Density and mean nearest-neighbour distance for a set of crystals of three elements

The table below lists the density and mean nearest-neighbour distance of 13 crystals of three elements, as calculated with MACE-MPA-0 in MACE. The column giving the mean atomic mass follows from the formula and therefore carries no computational uncertainty.

```
crystal	structure	mean atomic mass (u)	density (g/cm³)	mean nearest-neighbour distance (Å)
ZrW2Mo	P2/m	138.7	13.34	2.77
Zr2InAu2	P4/mbm	138.2	10.89	2.86
Ag3Rh3Sb2	P4mm	109.5	10.40	2.81
FeCoPd2	I-4m2	81.9	9.89	2.68
Gd2SbO2	I4/mmm	93.7	7.62	2.51
ZrHfSi4	Pmma	63.7	6.44	2.57
Cd5Se3S2	C2/m	86.3	6.34	2.77
Y3GaN4	R-3m	49.1	6.05	2.36
Zn4CdTe5	I-4m2	101.2	5.40	2.71
Al2BiP	R3m	73.5	4.69	2.49
Si2Ge3Sn	Cc	65.5	4.56	2.45
TiVO4	Cm	27.1	3.69	1.84
Na3SbO3	I-43m	34.1	3.56	2.17
```

Crystals with a larger mean nearest-neighbour distance tend, on the whole, to have a higher mean atomic mass as well. An exception is FeCoPd2 compared with Gd2SbO2: its mean nearest-neighbour distance is larger, 2.68 Å against 2.51 Å, yet its mean atomic mass, 81.9 u, is lower than the 93.7 u of Gd2SbO2. The mean nearest-neighbour distance ranges from 1.84 Å for TiVO4 to 2.86 Å for Zr2InAu2.